**Band gap and maximum atomic spin moment in crystals of space group Cm that contain oxygen, calculated values**

The table holds 10 crystals of space group Cm that contain oxygen. It lists their band gap and maximum atomic spin moment. VASP 6.6.1 was used to compute these with r2SCAN. The structures used here come from a relaxation with PBE. The mean atomic mass is a property of the formula. The calculations do not produce it.

| crystal | band gap (eV) | mean atomic mass (u) | max. spin moment of an atom (μB) |
|---|---|---|---|
| Ca2Ir2SO5 | 0.00 | 57.7 | 0.0 |
| NbVWO6 | 0.00 | 47.1 | 1.8 |
| MnSnSbAsO8 | 0.00 | 41.5 | 4.5 |
| BaSr2CdFe2O6 | 0.00 | 52.7 | 3.5 |
| CdCo2O3 | 0.00 | 46.4 | 2.6 |
| BaSrZrRuO6 | 0.36 | 51.3 | 1.5 |
| TiVO4 | 0.45 | 27.1 | 1.0 |
| MgMnSO | 0.98 | 31.8 | 4.3 |
| MgCoO2 | 1.23 | 28.8 | 2.6 |
| MnH4BrClO2 | 3.19 | 22.9 | 4.6 |

Crystals with a larger band gap mostly have a lower mean atomic mass. This is a tendency, not a strict rule. An exception: BaSrZrRuO6 has a band gap of 0.36 eV, above the 0.00 eV of MnSnSbAsO8. Its mean atomic mass, 51.3 u, is higher than the 41.5 u of MnSnSbAsO8.